The following 8 crystals that contain carbon were calculated with rVV10 in the unnamed code, and the table gives their mean nearest-neighbour distance, formation energy, band gap and effective electron mass.

```
crystal                mean nearest-neighbour distance (Å)  formation energy (eV/atom)  band gap (eV)  electron mass (mₑ)
C4S3Cl4 (P-1)                                       1.6748                     −0.0573          1.458                 1.8
LiC2N3 (Cmcm)                                       1.3651                     −0.1918          3.812                 1.1
CuC2N3 (Cmcm)                                       1.3001                      0.2412          2.053                 0.4
H8Se3C16 (P2_12_12_1)                               1.2686                      0.0696          2.357                 3.2
H4C9SN2 (C2/m)                                      1.2533                      0.0365          0.496                 2.0
H2C4NO (P2_1/c)                                     1.2287                     −0.1951          2.978                 2.8
MgH6C2 (P2_1/c)                                     1.2231                     −0.1604          3.360                 0.5
H27C17S (P-1)                                       1.1352                     −0.1875          2.547                 4.1
```

Of the crystals listed, LiC2N3 has the largest band gap, at 3.812 eV, and H4C9SN2 the smallest, at 0.496 eV. The formation energy and the band gap broadly move in opposite directions: a higher formation energy usually comes with a smaller band gap. The tendency does not hold for CuC2N3 compared with H4C9SN2. With a higher formation energy (0.2412 eV/atom, against 0.0365 eV/atom for H4C9SN2), CuC2N3 has a larger band gap, 2.053 eV against 0.496 eV. The 3 crystals that contain sulfur have a mean band gap of 1.500 eV. For the others the mean is 2.912 eV.